We start from a table of 9 crystals that contain carbon. For each one it gives the bulk modulus, mean nearest-neighbour distance and Young's modulus, as calculated with MACE-MPA-0 in MACE.

| crystal | bulk modulus (GPa) | mean nearest-neighbour distance (Å) | Young's modulus (GPa) |
|---|---|---|---|
| SiGe3C2S2O2 (P1) | 44 | 1.8779 | 75.60 |
| Zr4Al2CO (P312) | 122 | 2.4528 | 170.31 |
| In2CO (P4/mmm) | 134 | 2.3123 | 146.15 |
| HfNbAlC (P-6m2) | 150 | 2.3992 | 223.53 |
| Ti8C3N (C222) | 167 | 2.0697 | 240.24 |
| NbSi3C4 (P-4m2) | 179 | 1.9204 | 191.15 |
| CaTaB4C4 (P4/m) | 206 | 1.7217 | 193.96 |
| Ti2Mo2CN (Pm) | 222 | 2.0878 | 226.80 |
| HfMoCN (R3m) | 242 | 2.2113 | 296.06 |

Knowing the mean nearest-neighbour distance of a crystal here tells us little about its bulk modulus. Looking down the mean nearest-neighbour distance column, the largest value belongs to Zr4Al2CO (2.4528 Å) and the smallest to CaTaB4C4 (1.7217 Å).

Calculations of this kind do not tell us whether all of these crystals can be made. Some of them exist only on paper.